Values: mean nearest-neighbour distance and surface energy of 15 films with (010) faces, obtained from r2SCAN calculations run in the unnamed plane-wave code.

```
crystal,crystal structure,film,mean nearest-neighbour distance (Å),surface energy (J/m²)
NiPdSiGe(010),Pmn2_1,11.5 Å,2.36,1.5
ZnCd2Hg2S5(010),Cm,8.1 Å,2.41,0.4
TiNbO4(010),Cmmm,13.5 Å,1.94,0.6
CuGe2As3(010),Cc,5.9 Å,2.37,0.8
TaGaO4(010),P2/c,11.2 Å,1.90,1.5
TiSi2(010),Immm,5.1 Å,2.58,1.9
HfTaNbC3(010),Imm2,9.0 Å,2.17,1.6
Na2HfZnO4(010),C2/m,4.7 Å,2.04,1.8
TiW2(010),Cmmm,20.2 Å,2.68,2.9
ScInN2(010),C2/m,4.8 Å,2.18,2.5
Zn2SiO4(010),Pbam,14.0 Å,1.83,1.1
ZrTi7N4(010),Amm2,3.5 Å,2.02,2.4
In3BiS6(010),P2_1/m,7.7 Å,2.48,0.4
Si7C(010),Cm,3.6 Å,2.03,1.0
HgP4(010),P2_1/c,10.4 Å,2.26,0.7
```

Mean surface energy: 1.9 J/m² for the 4 crystals that contain titanium, 1.2 J/m² for the rest. Sorting by surface energy gives no clear order in mean nearest-neighbour distance.